Below are 17 point defects in crystals that contain sulfur. Their change in volume per atom and distance to the site's neighbours come from PBE+D3(BJ) calculations carried out in GPAW 26.7.0.

```
crystal,crystal structure,defect,change in volume (%),mean distance to neighbours (Å)
Mo4Te2SeS5,P3m1,25% Bi,8.3,2.7085
Pt2Se3S,Pm,25% In,5.0,2.6795
TaFeS4,P-6m2,6.25% Br,2.1,2.6585
ReSeS,P-1,25% Cl,1.8,2.6037
VMoS4,P-6m2,25% As,1.2,2.6517
MoSeS,P3m1,"Bi-doped, cell of 36 atoms",1.1,2.8929
Hf2SeS3,P3m1,"Sb-doped, cell of 24 atoms",1.0,2.9229
Zr2HfS6,C2/m,16.7% Sb,0.9,2.5898
ZrSeS,P3m1,"Bi-doped, cell of 27 atoms",0.5,3.0690
Mo2Se3S,P3m1,"Cl-doped, cell of 24 atoms",0.2,2.5051
MoTeS,P-3m1,"As-doped, cell of 24 atoms",0.1,2.5293
TiS3,P2_1/m,"4.17% Cl, +0.75% biaxial strain in the (001) plane",-0.2,2.5181
W2Mo2SeS7,P3m1,25% V,-0.5,2.3992
NbWSe2S2,Pmm2,12.5% Cl,-0.8,2.4909
W4SeS7,Pm,14.3% P,-1.5,2.4244
Bi3Te2S,P-3m1,25% B,-1.8,2.5103
Sn2Se3S,P3m1,"P-doped, cell of 24 atoms",-2.9,2.6419
```

Of all entries, Bi-doped ZrSeS has the largest distance to the site's neighbours (3.0690 Å) and W2Mo2SeS7 with 25% V has the smallest (2.3992 Å). A larger change in volume per atom tends to go with a larger distance to the site's neighbours in this table. Cl-doped Mo2Se3S and P-doped Sn2Se3S go against this tendency: Cl-doped Mo2Se3S has the larger change in volume per atom (0.2 % against -2.9 %), yet its distance to the site's neighbours, 2.5051 Å, is smaller than that of P-doped Sn2Se3S, 2.6419 Å. Averaged over the 3 crystals that contain tungsten, the distance to the site's neighbours is 2.4382 Å. For the remaining crystals the mean is 2.6772 Å.